Calculated values of maximum shift of a host atom, gap between filled and empty levels and defect formation energy follow for 8 oxygen interstitials in crystals that contain selenium. Method: PBEsol. Program: unnamed code.

| crystal | crystal structure | defect | max. shift of a host atom (Å) | gap between filled and empty levels (eV) | defect formation energy (eV) |
|---|---|---|---|---|---|
| ZnCd3SeS3 | Ima2 | O interstitial, cell of 33 atoms | 0.452 | 0.83 | -0.10 |
| Mg2SeS | R3m | O interstitial, cell of 33 atoms | 0.769 | 2.23 | -0.82 |
| Cd2TeSe | Cm | O interstitial, cell of 25 atoms | 0.844 | 0.42 | -0.39 |
| BaSc2Se4O12 | P-1 | O interstitial, cell of 39 atoms | 0.490 | 3.66 | 0.03 |
| Be4CdSe2S3 | R3m | O interstitial, cell of 41 atoms | 0.432 | 1.77 | -0.34 |
| Zn3Te2Se | P3m1 | O interstitial, cell of 37 atoms | 0.559 | 0.67 | -0.36 |
| Zn5Cd2Se2S5 | R3m | O interstitial, cell of 43 atoms | 0.541 | 1.22 | 0.27 |
| LuTlSe2 | R-3m | O interstitial, cell of 29 atoms | 1.092 | 0.27 | -1.26 |

Sorting by maximum shift of a host atom roughly reverses the order by defect formation energy. A larger maximum shift of a host atom mostly means a lower defect formation energy. Compare the O interstitial in Zn5Cd2Se2S5 and the O interstitial in Be4CdSe2S3. Maximum shift of a host atom: 0.541 Å and 0.432 Å. Defect formation energy: 0.27 eV and -0.34 eV. So the O interstitial in Zn5Cd2Se2S5 has the larger maximum shift of a host atom but the higher defect formation energy.

Each defect is neutral. Its energy counts atoms as exchanged with the pure elements.